I have now computed band gaps for 10 crystals of space group F-43m with WC, running GPAW 26.7.0, and the results are collected in the following table. The starting point was a set of structures relaxed earlier with r2SCAN. The column of mean atomic mass is derived from the formula of each crystal rather than calculated.

| crystal | mean atomic mass (u) | band gap (eV) |
|---|---|---|
| Ta4GaTe4Se4 | 125 | 0.00 |
| LiCdPtSn | 108 | 0.00 |
| Li2AgBi | 83 | 0.00 |
| ZrHfV4 | 79 | 0.00 |
| MgSc4ZnSe8 | 64 | 0.39 |
| CaZrHfPbO6 | 61 | 3.00 |
| NaSrHfNbO6 | 48 | 2.48 |
| KBaTiNbO6 | 41 | 1.60 |
| BaNaTiNbO6 | 40 | 1.64 |
| BaLiTiNbO6 | 38 | 1.65 |

The 5 crystals that contain oxygen have a mean band gap of 2.07 eV, while the others average 0.08 eV. On the whole, a lower mean atomic mass is mostly found in the crystals whose band gap is larger. The trend fails for CaZrHfPbO6 and BaNaTiNbO6. CaZrHfPbO6 leads in band gap, 3.00 eV to 1.64 eV, and yet its mean atomic mass of 61 u is higher than the 40 u of BaNaTiNbO6.